Using MACE 0.3.16 with MACE-MPA-0, the minimum optical phonon frequency, volume per atom and maximum zone-centre phonon frequency without LO shift were calculated for 8 crystals of space group P4/nmm, and the table below presents them side by side. Unlike the other columns, the mean atomic mass is not computed from the calculations. It is fixed by the formula alone.

| crystal | min. optical phonon at Γ (cm⁻¹) | mean atomic mass (u) | volume per atom (Å³) | max. phonon at Γ, no LO shift (cm⁻¹) |
|---|---|---|---|---|
| KCeTiO4 | 49.66 | 41.6 | 14.5 | 832 |
| NbPtSiP | -89.53 | 86.8 | 15.3 | 303 |
| CrSbN | -106.79 | 62.6 | 15.7 | 493 |
| PdSiGe | -143.73 | 69.0 | 16.7 | 359 |
| Li2CeP2 | 81.07 | 43.2 | 17.1 | 530 |
| AgMo | -34.28 | 101.9 | 17.2 | 140 |
| BaClF | 72.76 | 63.9 | 24.4 | 272 |
| BaIrGe | 54.64 | 134.1 | 29.7 | 187 |

Crystals with a larger volume per atom tend to have a lower maximum zone-centre phonon frequency without LO shift, although this is a tendency rather than a strict rule. Li2CeP2 and NbPtSiP run against this tendency. Li2CeP2 has the larger volume per atom (17.1 Å³ against 15.3 Å³), while its maximum zone-centre phonon frequency without LO shift of 530 cm⁻¹ is higher than the 303 cm⁻¹ of NbPtSiP.

Of all the crystals in the table, BaIrGe has the largest volume per atom, at 29.7 Å³, whereas KCeTiO4 has the smallest volume per atom, at 14.5 Å³. A close similarity in volume per atom does not guarantee one in maximum zone-centre phonon frequency without LO shift. Li2CeP2 (17.1 Å³) and AgMo (17.2 Å³) are a case in point, with a maximum zone-centre phonon frequency without LO shift of 530 cm⁻¹ and 140 cm⁻¹. Any mode listed here with a negative frequency is in fact imaginary, and so the structure, in the form tabulated, is not a stable one.